This table covers 11 crystals of three elements. Its columns give the bulk modulus and elastic constant C44, computed with LDA using Quantum ESPRESSO.

```
crystal                    bulk modulus (GPa)  C44 (GPa)
Hf3TiB8 (P6/mmm)                       275.37      282.6
PbGeO3 (cubic perovskite)              198.20      152.6
Ti3CdC (Pm-3m)                         171.13       96.7
Ti2PtW (P4/mmm)                        231.07       86.2
TiInAg2 (Heusler)                      134.67       83.3
ZrPtGe (half-Heusler)                  168.53       81.2
ScGaNi2 (Heusler)                      163.41       79.1
ZnHg2Te3 (I-4m2)                        50.30       24.4
Sc3GaPb (Pm-3m)                         64.14       22.8
Hg2SeS (P3m1)                           61.38       12.5
Ag3AuS2 (R32)                           70.45        1.9
```

The bulk modulus and the elastic constant C44 tend to move together. A higher bulk modulus usually comes with a higher elastic constant C44. There can be exceptions. Not every pair follows this. For Ag3AuS2, the bulk modulus is 70.45 GPa, above the 50.30 GPa of ZnHg2Te3. But the elastic constant C44 of Ag3AuS2 is 1.9 GPa, which is lower than the 24.4 GPa of ZnHg2Te3. Group the crystals. The 4 that contain titanium have a mean bulk modulus of 203.06 GPa. The remaining ones have a mean of 110.92 GPa. In the table, Hf3TiB8 has the highest bulk modulus. That value is 275.37 GPa. At the other end sits ZnHg2Te3, with 50.30 GPa.